### Crystals that contain oxygen: calculated minimum optical phonon frequencies

For 10 crystals that contain oxygen, the minimum optical phonon frequencies were obtained from PET-OMAD-S calculations in UPET 0.3.1 and are collected in the following table. The values of the mean atomic mass follow from the formula of each crystal and are not computed quantities.

```
crystal    structure  mean atomic mass (u)  min. optical phonon at Γ (cm⁻¹)
Cr2MoO9         Cmmm                  28.7                             −526
W2MoO9        P4/mmm                  50.6                             −286
BiAsO4         P-4m2                  58.0                             −152
InWO2           R-3m                  82.7                              −42
Nb6WC2O5        P3m1                  60.4                               25
MgZn2HgO4       P3m1                  52.5                               26
SrHfO3        P4/mbm                  62.8                               35
Mg3Hg2O5        Immm                  55.4                               37
LaGaO3          R-3c                  51.3                               93
K2TiWO6          R3m                  40.6                              155
```

Of all entries, K2TiWO6 shows the highest minimum optical phonon frequency (155 cm⁻¹) and Cr2MoO9 the lowest (−526 cm⁻¹). Within this set, the mean atomic mass and the minimum optical phonon frequency appear to be unrelated. Although W2MoO9 and LaGaO3 have nearly equal values of the mean atomic mass, 50.6 u and 51.3 u, the minimum optical phonon frequency is −286 cm⁻¹ for W2MoO9 and 93 cm⁻¹ for LaGaO3. The phonon frequencies are given in the table, with imaginary frequencies shown as negative values. The appearance of an imaginary frequency indicates that the structure is not stable in this form.